### Results for point defects in crystals that contain germanium: change in volume per atom and distance to the site's neighbours

We ran LDA calculations in the unnamed code for 11 point defects in crystals that contain germanium. The table gives the resulting change in volume per atom and distance to the site's neighbours for each of them.

| crystal | crystal structure | defect | change in volume (%) | mean distance to neighbours (Å) |
|---|---|---|---|---|
| SiGe2Sn | P3m1 | 25% As, +2% biaxial strain in the (0001) plane | -0.566 | 2.59 |
| Sc4Co7Ge6 | Im-3m | 8.33% Si | -0.399 | 2.33 |
| Si2Ge3C | Imm2 | 6.67% Bi | 2.750 | 2.53 |
| GeSn3 | P2/m | 16.7% Ga | -5.676 | 2.58 |
| ZnCu2GeSe4 | I-4 | Ag-doped, cell of 32 atoms | 1.532 | 2.53 |
| ZrGeO4 | F222 | 12.5% P, +1.5% biaxial strain in the (110) plane | 7.070 | 2.47 |
| Si4Ge2C | Cm | 8.33% Ga | -0.112 | 2.34 |
| SiGe3 | C2/m | P-doped, cell of 48 atoms | 0.456 | 2.38 |
| Si2Ge3Sn | P3m1 | 5.56% B | -1.754 | 2.14 |
| CoNiPd2Ge4 | Pm | 25% Ga | -0.534 | 2.55 |
| GeSn | zinc blende | 6.25% In | -0.171 | 2.59 |

The change in volume per atom does not follow the distance to the site's neighbours in any clear way in this set. GeSn3 with 16.7% Ga has a distance to the site's neighbours of 2.58 Å and GeSn with 6.25% In one of 2.59 Å, nearly the same. The change in volume per atom, however, comes out as -5.676 % for GeSn3 with 16.7% Ga and -0.171 % for GeSn with 6.25% In. Averaged over the 4 crystals that contain tin, the change in volume per atom is -2.042 %. For the remaining crystals the mean is 1.538 %. Looking at the change in volume per atom column, the values range from -5.676 % for GeSn3 with 16.7% Ga up to 7.070 % for ZrGeO4 with 12.5% P.